On the surface energy and mean nearest-neighbour distance of films with (110) faces

Calculations with r2SCAN in GPAW gave the surface energy and mean nearest-neighbour distance of 11 films with (110) faces, which are collected in the table below.

```
crystal       crystal structure    film  surface energy (J/m²)  mean nearest-neighbour distance (Å)
RbBr(110)             rock salt  12.4 Å                   0.23                                 3.40
NaBr(110)             rock salt   6.3 Å                   0.34                                 2.92
SnSe(110)             rock salt   6.3 Å                   0.51                                 2.91
MgSnAs2(110)              I-42d  10.8 Å                   0.67                                 2.58
CdAg(110)             CsCl type   4.7 Å                   0.76                                 2.90
BeSiAs2(110)              I-42d   3.8 Å                   0.78                                 2.23
AlAs(110)           zinc blende  18.1 Å                   0.86                                 2.45
RuGe(110)             CsCl type  17.0 Å                   1.35                                 2.56
AlCuRu(110)        half-Heusler   4.0 Å                   1.38                                 2.43
ScRh(110)             CsCl type   6.8 Å                   1.76                                 2.73
VCoSi(110)         half-Heusler  11.4 Å                   2.93                                 2.28
```

The largest mean nearest-neighbour distance in the table was that of RbBr(110) (3.40 Å), and the smallest was that of BeSiAs2(110) (2.23 Å). On the whole, where the mean nearest-neighbour distance was larger, the surface energy was lower. One exception was ScRh(110), whose mean nearest-neighbour distance of 2.73 Å was larger than the 2.23 Å of BeSiAs2(110), while its surface energy, 1.76 J/m², was higher than that of BeSiAs2(110), 0.78 J/m².